The following table covers 10 crystals that contain nitrogen. The density, band gap, mean nearest-neighbour distance and formation energy given there were calculated in VASP with r2SCAN.

| crystal | structure | density (g/cm³) | band gap (eV) | mean nearest-neighbour distance (Å) | formation energy (eV/atom) |
|---|---|---|---|---|---|
| NaN3 | C2/m | 2.0 | 4.477 | 1.4932 | -0.1825 |
| GaB2PN2 | I-4m2 | 4.3 | 1.197 | 1.7824 | -0.3992 |
| ScIn2BN4 | P3m1 | 5.4 | 0.949 | 1.9271 | -0.4187 |
| Ga4N3F3 | Cm | 5.6 | 0.928 | 1.9284 | -1.2686 |
| Sc3GaN4 | R-3m | 4.9 | 0.900 | 2.2113 | -1.6923 |
| Ta4Nb2N3 | Cm | 13.1 | 0.000 | 2.1499 | -1.0562 |
| GaIn4As3N8 | P3m1 | 6.1 | 0.000 | 2.0410 | 0.2635 |
| Al2In4As3N3 | P3m1 | 5.5 | 0.000 | 2.2185 | -0.2029 |
| Ta5MoN6 | Pmm2 | 14.0 | 0.000 | 2.2144 | -1.1980 |
| ZrV6N7 | R-3 | 6.3 | 0.000 | 1.9461 | -1.2773 |

In the table, Ta5MoN6 has the highest density and NaN3 the lowest density, with values of 14.0 g/cm³ and 2.0 g/cm³ respectively. There is a general tendency for the density to be lower where the band gap is larger. This does not hold for ScIn2BN4 and Sc3GaN4. The band gap of ScIn2BN4 is larger, at 0.949 eV against 0.900 eV, but its density is higher, at 5.4 g/cm³ against 4.9 g/cm³.